### Net spin moment per atom and Fermi velocity of crystals that contain cobalt

BLYP calculations in VASP give the net spin moment per atom and Fermi velocity of the 10 crystals that contain cobalt listed here. All structures had first been relaxed, using PBEsol.

```json
[
  {"crystal": "InCo2Cu", "structure": "Cm", "net moment per atom (μB)": 0.6, "mean Fermi velocity (×10⁵ m/s)": 2.37},
  {"crystal": "Co2CuAg", "structure": "Cm", "net moment per atom (μB)": 0.8, "mean Fermi velocity (×10⁵ m/s)": 2.90},
  {"crystal": "Co2CuPt", "structure": "Cm", "net moment per atom (μB)": 0.9, "mean Fermi velocity (×10⁵ m/s)": 2.56},
  {"crystal": "Co2NiCu", "structure": "Cm", "net moment per atom (μB)": 0.9, "mean Fermi velocity (×10⁵ m/s)": 2.56},
  {"crystal": "FeCoPdIr", "structure": "Pmmm", "net moment per atom (μB)": 1.2, "mean Fermi velocity (×10⁵ m/s)": 3.17},
  {"crystal": "FeCoCuPd", "structure": "Pmmm", "net moment per atom (μB)": 1.2, "mean Fermi velocity (×10⁵ m/s)": 3.06},
  {"crystal": "FeCoAuPd", "structure": "Pmmm", "net moment per atom (μB)": 1.2, "mean Fermi velocity (×10⁵ m/s)": 3.14},
  {"crystal": "Co3Rh", "structure": "Cu3Au type", "net moment per atom (μB)": 1.3, "mean Fermi velocity (×10⁵ m/s)": 3.04},
  {"crystal": "FeCoNiPd", "structure": "Pmmm", "net moment per atom (μB)": 1.4, "mean Fermi velocity (×10⁵ m/s)": 3.75},
  {"crystal": "FeCoNiPt", "structure": "Pmmm", "net moment per atom (μB)": 1.4, "mean Fermi velocity (×10⁵ m/s)": 3.83}
]
```

Averaged over the 5 crystals that contain copper, the net spin moment per atom is 0.9 μB, against 1.3 μB for the others. Crystals with a higher Fermi velocity mostly have a larger net spin moment per atom as well. Compare FeCoPdIr with Co3Rh: Fermi velocity 3.17 ×10⁵ m/s against 3.04 ×10⁵ m/s, net spin moment per atom 1.2 μB against 1.3 μB. The Fermi velocity of FeCoPdIr is higher, and still its net spin moment per atom is smaller.